For 15 crystals that contain gallium, we calculated the Young's modulus, Poisson's ratio, longitudinal speed of sound and elastic constant C33 with GFN1-xTB, using tblite. The results are collected in the table below.

| crystal | Young's modulus (GPa) | Poisson's ratio | longitudinal speed of sound (km/s) | C33 (GPa) |
|---|---|---|---|---|
| Ga3InP4 (P3m1) | 92.1 | 0.29 | 5.455 | 153 |
| Ga6BiPO14 (R3m) | 86.7 | 0.34 | 5.001 | 139 |
| AlGa2P3 (P3m1) | 95.6 | 0.27 | 6.066 | 132 |
| Al2GaIn3P6 (P3m1) | 78.7 | 0.31 | 5.384 | 131 |
| Ga5BAs6 (P3m1) | 75.1 | 0.31 | 4.532 | 131 |
| Al4Ga3As3P4 (R3m) | 88.5 | 0.28 | 5.601 | 127 |
| Ga5As2P3 (R3m) | 89.6 | 0.27 | 5.104 | 125 |
| Ga6As5N (P3m1) | 69.7 | 0.31 | 4.367 | 123 |
| AlGa4As4N (R3m) | 73.0 | 0.31 | 4.571 | 116 |
| Ga2InAs3 (P3m1) | 62.2 | 0.32 | 4.094 | 107 |
| AlGa2As3 (P3m1) | 72.7 | 0.29 | 4.514 | 106 |
| AlGa4As5 (R3m) | 74.6 | 0.28 | 4.478 | 106 |
| AlGa2As2P (I-4m2) | 81.5 | 0.29 | 4.981 | 91 |
| GaIn2AsP2 (I-4m2) | 63.8 | 0.34 | 4.519 | 90 |
| Ga4InAs5 (I-4) | 70.3 | 0.30 | 4.263 | 86 |

The Young's modulus ranges from 62.2 GPa for Ga2InAs3 to 95.6 GPa for AlGa2P3. Crystals with a higher longitudinal speed of sound tend to have a higher Young's modulus as well, though not necessarily without exceptions. One departure concerns Al2GaIn3P6 and Ga6BiPO14. With 5.384 km/s, Al2GaIn3P6 has a higher longitudinal speed of sound than Ga6BiPO14 with 5.001 km/s, but its Young's modulus is lower: 78.7 GPa compared with 86.7 GPa. GaIn2AsP2 and AlGa4As5 form a further exception. At 4.519 km/s, GaIn2AsP2 has a higher longitudinal speed of sound than AlGa4As5, which reaches 4.478 km/s. Its Young's modulus, however, is lower than that of AlGa4As5, with 63.8 GPa against 74.6 GPa.

Not all of these crystals are necessarily accessible in practice, since calculations of this kind cannot show whether they can be made, and some exist only on paper.